Below are the c-axis phonon-limited resistivity at 300 K, lattice parameter a and formation energy of 16 crystals of space group P-3m1 that contain nitrogen. These were computed, not measured. We used PBEsol as run in the unnamed plane-wave code.

<table>
<tr><th>crystal</th><th>c-axis phonon-limited resistivity at 300 K (μΩ cm)</th><th>a (Å)</th><th>formation energy (eV/atom)</th></tr>
<tr><td>Nb4Al2CN</td><td>128.9</td><td>3.053</td><td>-0.7024</td></tr>
<tr><td>Nb4Ru2CN</td><td>90.6</td><td>3.043</td><td>-0.5008</td></tr>
<tr><td>TaMo3N4</td><td>50.0</td><td>2.846</td><td>-0.7171</td></tr>
<tr><td>Ti4Al2CN</td><td>49.5</td><td>3.005</td><td>-1.0267</td></tr>
<tr><td>HfNb2CN2</td><td>42.1</td><td>3.152</td><td>-1.2484</td></tr>
<tr><td>TiTaN2</td><td>40.9</td><td>2.904</td><td>-1.3745</td></tr>
<tr><td>Nb4Si2CN</td><td>28.5</td><td>3.191</td><td>-0.7489</td></tr>
<tr><td>Hf2TaC2N</td><td>23.2</td><td>3.199</td><td>-1.2482</td></tr>
<tr><td>Zr2TaC2N</td><td>22.0</td><td>3.221</td><td>-1.2359</td></tr>
<tr><td>HfTi2N3</td><td>17.2</td><td>3.060</td><td>-1.8819</td></tr>
<tr><td>Hf2TiN3</td><td>17.1</td><td>3.130</td><td>-1.8706</td></tr>
<tr><td>Ti2TaC2N</td><td>16.3</td><td>3.058</td><td>-1.2098</td></tr>
<tr><td>Zr2HfCN2</td><td>15.9</td><td>3.241</td><td>-1.6217</td></tr>
<tr><td>Zr2TiN3</td><td>15.1</td><td>3.147</td><td>-1.8903</td></tr>
<tr><td>ZrTi2N3</td><td>14.7</td><td>3.060</td><td>-1.8838</td></tr>
<tr><td>Zr2HfN3</td><td>12.8</td><td>3.205</td><td>-1.9205</td></tr>
</table>

The formation energy ranged from -1.9205 eV/atom for Zr2HfN3 to -0.5008 eV/atom for Nb4Ru2CN. C-axis phonon-limited resistivity at 300 K and formation energy tended to rise together. A higher c-axis phonon-limited resistivity at 300 K usually came with a higher formation energy. An exception appeared with TiTaN2. Its c-axis phonon-limited resistivity at 300 K of 40.9 μΩ cm exceeded the 16.3 μΩ cm of Ti2TaC2N. Its formation energy of -1.3745 eV/atom was nonetheless lower than that of Ti2TaC2N, which was -1.2098 eV/atom. HfNb2CN2 and Nb4Si2CN also broke the trend. The c-axis phonon-limited resistivity at 300 K of HfNb2CN2 was 42.1 μΩ cm, and that of Nb4Si2CN was 28.5 μΩ cm. So HfNb2CN2 had the higher c-axis phonon-limited resistivity at 300 K. Even so, its formation energy of -1.2484 eV/atom was lower than the -0.7489 eV/atom of Nb4Si2CN. The 4 crystals that contain niobium had a mean formation energy of -0.8001 eV/atom. The others averaged -1.4901 eV/atom.